## Overview of density, volume per atom and formation energy for crystals that contain antimony

For 18 crystals that contain antimony, the table lists density, volume per atom and formation energy. These are calculated values, obtained with PBE in VASP. Unlike the other values, the mean atomic mass does not depend on the calculations, only on the formula.

| crystal | structure | density (g/cm³) | volume per atom (Å³) | formation energy (eV/atom) | mean atomic mass (u) |
|---|---|---|---|---|---|
| Ga5BiSb4 | I-4m2 | 5.655 | 30.68 | −0.12 | 104.46 |
| AlGa2Sb2As | P3m1 | 4.786 | 28.04 | −0.21 | 80.81 |
| AlGaIn3Sb5 | P1 | 5.150 | 33.85 | −0.13 | 105.00 |
| K3Nb2SbO9 | P4/mmm | 4.836 | 13.02 | −2.21 | 37.92 |
| Ca2Pb3Sb3 | P-4m2 | 7.540 | 29.37 | −0.37 | 133.38 |
| GaIn2Sb3 | Imm2 | 5.371 | 34.25 | −0.13 | 110.77 |
| Ga3In2Sb5 | R3m | 5.334 | 32.61 | −0.13 | 104.76 |
| Ga3In3SbAs2P3 | Pm | 4.876 | 26.05 | −0.23 | 76.51 |
| Al2SbAs | Cm | 3.894 | 26.72 | −0.30 | 62.66 |
| In2SbAs | P3m1 | 5.358 | 33.03 | −0.15 | 106.58 |
| Al2Ga3Sb3AsP | Cm | 4.573 | 26.66 | −0.25 | 73.43 |
| CdHgSb2S4Cl2 | Pmn2_1 | 5.042 | 24.89 | −0.46 | 75.57 |
| Al2Ga2InSbAs4 | Cm | 4.662 | 25.99 | −0.31 | 72.97 |
| Na2SbH2Cl | Pm | 2.435 | 23.32 | −0.51 | 34.20 |
| Al4SbAs3 | Cm | 3.756 | 25.12 | −0.38 | 56.81 |
| In4Sb3As | I-42m | 6.889 | 27.10 | 0.01 | 112.44 |
| Ga7SbAs2P4 | R3m | 4.578 | 22.89 | −0.32 | 63.11 |
| LaAlNiSb | Pmn2_1 | 6.372 | 22.57 | −0.52 | 86.59 |

- On the whole, crystals with a higher mean atomic mass also have a higher density, though not without exceptions.
- Take Al2Ga3Sb3AsP and K3Nb2SbO9, which do not fit: the mean atomic mass of Al2Ga3Sb3AsP is higher (73.43 u, against 37.92 u for K3Nb2SbO9), whilst its density is lower (4.573 g/cm³, against 4.836 g/cm³).
- The heavier atoms in Al2Ga3Sb3AsP are outweighed by the room they take up. The volume per atom is 26.66 Å³, against 13.02 Å³ for K3Nb2SbO9, which is why Al2Ga3Sb3AsP ends up the less dense.
- Ca2Pb3Sb3 has the highest density in the table, at 7.540 g/cm³, and Na2SbH2Cl the lowest, at 2.435 g/cm³.